Point defects in crystals that contain oxygen: change in volume per atom and distance to the site's neighbours

Below are calculated change in volume per atom and distance to the site's neighbours for 14 point defects in crystals that contain oxygen. Method: SevenNet-0, program: SevenNet.

\begin{tabular}{lrrrr}
\hline
crystal & crystal structure & defect & change in volume (\%) & mean distance to neighbours (Å) \\
\hline
TiNi4GeO8 & F-43m & 3.12\% N & 0.0 & 1.863 \\
ZrHfO4 & P-4m2 & Ti-doped, cell of 24 atoms & -2.4 & 1.897 \\
BiFeO3 & R3c & Ge-doped, cell of 30 atoms & -1.7 & 1.954 \\
Al2O3 & R-3c & Co-doped, cell of 70 atoms & 0.4 & 1.997 \\
KNbO3 & R3m & 25\% W & -2.1 & 2.010 \\
Sr2TiSnO6 & I4/m & Nb-doped, cell of 40 atoms & 1.8 & 2.014 \\
IrO2 & P4\_2/mnm & Pd-doped, cell of 24 atoms & 0.3 & 2.040 \\
LiNiO2 & I4\_1/amd & Zn-doped, cell of 32 atoms & 2.1 & 2.048 \\
ZrO2 & P2\_1/c & Si-doped, cell of 24 atoms & -2.2 & 2.078 \\
Li2TaNbO6 & R3 & Zr-doped, cell of 40 atoms & 1.0 & 2.116 \\
MgZnO2 & P-4m2 & F-doped, cell of 32 atoms & 2.3 & 2.203 \\
IrRu3O8 & R-3 & Cl-doped, cell of 24 atoms & 4.0 & 2.221 \\
BaSrTi2O6 & R3m & P-doped, cell of 30 atoms & 5.8 & 2.366 \\
GaIn3O6 & R3 & 16.7\% P & 19.4 & 2.380 \\
\hline
\end{tabular}

GaIn3O6 with 16.7% P has the largest distance to the site's neighbours in the table at 2.380 Å, and TiNi4GeO8 with 3.12% N the smallest at 1.863 Å. There is a rough trend. A larger distance to the site's neighbours usually comes with a larger change in volume per atom.

This does not hold for Si-doped ZrO2 and Co-doped Al2O3, though: the distance to the site's neighbours of Si-doped ZrO2 is larger (2.078 Å compared with 1.997 Å), yet its change in volume per atom is smaller than that of Co-doped Al2O3 (-2.2 % compared with 0.4 %). P-doped BaSrTi2O6 and GaIn3O6 with 16.7% P are close in distance to the site's neighbours, 2.366 Å against 2.380 Å. In change in volume per atom they sit well apart, 5.8 % against 19.4 %.